The Debye temperature and Poisson's ratio of crystals of space group Amm2 that contain phosphorus

We calculated the Debye temperature and Poisson's ratio for 9 crystals of space group Amm2 that contain phosphorus with SevenNet-0 in SevenNet 0.13.0. The results are given in the table.

| crystal | elastic Debye temperature (K) | Poisson's ratio |
|---|---|---|
| Sr2Pd4BiAsP2 | 178.6 | 0.404 |
| CdSnP2 | 188.4 | 0.380 |
| In4SbP3 | 206.1 | 0.327 |
| In4As3P | 207.4 | 0.316 |
| Ga4As3P | 284.4 | 0.305 |
| TaNbWP3 | 351.3 | 0.347 |
| Ta2Nb2WMoP6 | 372.2 | 0.341 |
| Ta2NbP3 | 383.3 | 0.303 |
| Al4As3P | 390.3 | 0.294 |

- Reading down the column, we found the highest Poisson's ratio for Sr2Pd4BiAsP2 (0.404) and the lowest Poisson's ratio for Al4As3P (0.294).
- When the crystals were compared by Poisson's ratio and by Debye temperature, a higher Poisson's ratio was mostly matched by a lower Debye temperature.
- One exception was TaNbWP3. Its Poisson's ratio of 0.347 was higher than the 0.327 of In4SbP3, but its Debye temperature of 351.3 K was higher than the 206.1 K of In4SbP3.
- Likewise, Ta2Nb2WMoP6 did not follow the pattern. Its Poisson's ratio was 0.341, higher than the 0.316 of In4As3P, while its Debye temperature was 372.2 K and thus higher than the 207.4 K found for In4As3P.
- With only one element exchanged for its heavier group partner at each step, the Poisson's ratio went up every time: Al4As3P 0.294, Ga4As3P 0.305, In4As3P 0.316.